This table holds calculated elastic constant C12 and elastic constant C11 for 15 crystals of space group I4/mmm. The calculations used PBEsol as implemented in VASP.

| crystal | C12 (GPa) | C11 (GPa) |
|---|---|---|
| MoSi2 | 120.8 | 415.9 |
| YSc2AlN4 | 91.4 | 356.3 |
| AgW4 | 243.6 | 332.6 |
| HfSn2O6 | 275.5 | 331.4 |
| SrRu2P2 | 104.3 | 251.5 |
| Cu2CN2 | 76.7 | 145.2 |
| Mg3Pb2As2O2 | 65.4 | 137.7 |
| Mg3Zn2Se5 | 40.5 | 130.8 |
| TlCu2S2 | 34.6 | 97.8 |
| SnPb4Se2S3 | 61.3 | 96.2 |
| SrLi2Ga2 | −5.9 | 81.9 |
| Cd | 56.8 | 56.2 |
| K5Sr2Bi3 | 10.9 | 28.9 |
| Cs2SnBr4Cl2 | 4.7 | 20.6 |
| Ca | 20.0 | 16.0 |

Where the elastic constant C12 is higher, the elastic constant C11 is usually higher too. Compare Ca and SrLi2Ga2: elastic constant C12 20.0 GPa against −5.9 GPa, elastic constant C11 16.0 GPa against 81.9 GPa. Despite the higher elastic constant C12, Ca has the lower elastic constant C11. MoSi2 has the highest elastic constant C11 in the table (415.9 GPa), and Ca has the lowest elastic constant C11 (16.0 GPa).

These calculations do not show whether all of these crystals can be made. Some exist only on paper.